Listed below are 15 crystals of space group I4/m with their volume per atom, band gap and formation energy. These are calculated values, obtained with r2SCAN in the unnamed plane-wave code.

| crystal | volume per atom (Å³) | band gap (eV) | formation energy (eV/atom) |
|---|---|---|---|
| Ca2TiPtO6 | 11.41 | 1.3 | -2.568 |
| Ni4W | 11.35 | 0.0 | -0.062 |
| Ca2ZrHfO6 | 13.06 | 4.5 | -3.558 |
| Al2Te5 | 33.22 | 1.5 | -0.402 |
| Pd4W | 14.80 | 0.0 | -0.078 |
| Hf5S4 | 19.56 | 0.0 | -1.258 |
| ThZn4C4 | 12.92 | 0.0 | 0.656 |
| VPt4 | 14.77 | 0.0 | -0.389 |
| HfTi4N4 | 10.95 | 0.0 | -1.772 |
| Pt4W | 15.22 | 0.0 | -0.277 |
| ThAl4C4 | 12.52 | 0.2 | -0.389 |
| Ru4W | 14.02 | 0.0 | 0.064 |
| Ba2SnPbO6 | 14.92 | 0.6 | -2.183 |
| Au4W | 16.99 | 0.0 | 0.450 |
| Sc4AlN5 | 10.82 | 0.7 | -1.961 |

In this table, the formation energy and the volume per atom do not appear to be related in any clear way. The series Ni4W 11.35 Å³, Pd4W 14.80 Å³, Pt4W 15.22 Å³ varies a single element down its group, and the volume per atom grows with each step. Of the crystals in the table, Al2Te5 has the largest volume per atom, at 33.22 Å³, and Sc4AlN5 has the smallest volume per atom, at 10.82 Å³.